**The Debye temperature, lattice parameter a and minimum optical phonon frequency of crystals of space group R-3 that contain oxygen**

The table below lists the Debye temperature, lattice parameter a and minimum optical phonon frequency of 6 crystals of space group R-3 that contain oxygen, calculated with SevenNet-l3i5+D3(BJ) in SevenNet.

| crystal | elastic Debye temperature (K) | a (Å) | min. optical phonon at Γ (cm⁻¹) |
|---|---|---|---|
| Li8GeO6 | 767 | 5.3110 | 214.8 |
| Li2TaNbO6 | 559 | 5.1995 | -81.2 |
| Na2NbSbO6 | 506 | 5.5058 | 74.6 |
| ScInO3 | 498 | 5.4473 | 135.4 |
| Ba2Zr2Ti3O12 | 469 | 5.4401 | 88.1 |
| LaTaPb2O6 | 265 | 6.1718 | 49.2 |

In general, a higher Debye temperature goes with a smaller lattice parameter a, although the trend is not strict. The comparison of Na2NbSbO6 with Ba2Zr2Ti3O12 departs from the trend: the Debye temperature is 506 K for Na2NbSbO6 and 469 K for Ba2Zr2Ti3O12, but the lattice parameter a is 5.5058 Å and 5.4401 Å, so Na2NbSbO6 has the larger value. The highest Debye temperature in the table belongs to Li8GeO6 (767 K), the lowest to LaTaPb2O6 (265 K). In the phonon table, negative frequencies denote imaginary modes. An imaginary mode shows that the structure is not stable in this form.